Computed maximum atomic spin moment and volume per atom for a set of crystals that contain niobium

The entries of the following table give the maximum atomic spin moment and volume per atom of 13 crystals that contain niobium, as computed with PBE in the unnamed code.

```json
[
  {"crystal": "Li4Nb3Mn3Te2O16", "structure": "Cm", "max. spin moment of an atom (μB)": 4.0, "volume per atom (Å³)": 12.6},
  {"crystal": "SrCaNbFeO6", "structure": "F-43m", "max. spin moment of an atom (μB)": 3.7, "volume per atom (Å³)": 12.6},
  {"crystal": "NbFeO4", "structure": "I-4m2", "max. spin moment of an atom (μB)": 3.6, "volume per atom (Å³)": 12.6},
  {"crystal": "Nb5Mn5Si6", "structure": "P31m", "max. spin moment of an atom (μB)": 2.7, "volume per atom (Å³)": 14.4},
  {"crystal": "NbCr3O8", "structure": "Pm", "max. spin moment of an atom (μB)": 2.1, "volume per atom (Å³)": 11.4},
  {"crystal": "NbFe6Ge6", "structure": "P6/mmm", "max. spin moment of an atom (μB)": 2.0, "volume per atom (Å³)": 13.6},
  {"crystal": "Ti2Nb3CrN6", "structure": "Cm", "max. spin moment of an atom (μB)": 2.0, "volume per atom (Å³)": 10.1},
  {"crystal": "Nb2VWO8", "structure": "C2/m", "max. spin moment of an atom (μB)": 1.5, "volume per atom (Å³)": 11.5},
  {"crystal": "NbCr3C4", "structure": "Pmmm", "max. spin moment of an atom (μB)": 1.4, "volume per atom (Å³)": 9.4},
  {"crystal": "NbFe2", "structure": "P6_3/mmc", "max. spin moment of an atom (μB)": 1.4, "volume per atom (Å³)": 13.0},
  {"crystal": "TiNbAl2Co4", "structure": "R-3m", "max. spin moment of an atom (μB)": 0.9, "volume per atom (Å³)": 12.8},
  {"crystal": "NbVN2", "structure": "P4/mmm", "max. spin moment of an atom (μB)": 0.9, "volume per atom (Å³)": 10.0},
  {"crystal": "NbRuO4", "structure": "I-4m2", "max. spin moment of an atom (μB)": 0.4, "volume per atom (Å³)": 12.7}
]
```

At 14.4 Å³, the volume per atom of Nb5Mn5Si6 is largest among these crystals, and at 9.4 Å³, that of NbCr3C4 is smallest. Within this set, the maximum atomic spin moment of a crystal gives little indication of its volume per atom. For the 3 crystals that contain chromium, the volume per atom averages 10.3 Å³. The remaining entries average 12.6 Å³.